Using VASP 6.6.1 and r2SCAN, we calculated the band gaps for 7 crystals of space group Cm that contain sulfur, and the table shows the results. These calculations start from structures that had already been relaxed with another method, PBE+D3(BJ). The average atomic mass comes from the chemical formula rather than from the calculations.

| crystal | mean atomic mass (u) | band gap (eV) |
|---|---|---|
| W2Se3S | 106.11 | 1.0 |
| In3Se2S | 89.08 | 0.9 |
| Mo4SeS7 | 57.27 | 0.8 |
| Zr2Hf2Se3S5 | 78.05 | 0.7 |
| In6Te5S | 113.25 | 0.6 |
| TaWSe2S2 | 97.81 | 0.0 |
| P4Se3S3 | 45.70 | 0.0 |

Knowing the band gap of a crystal here tells you little about its mean atomic mass.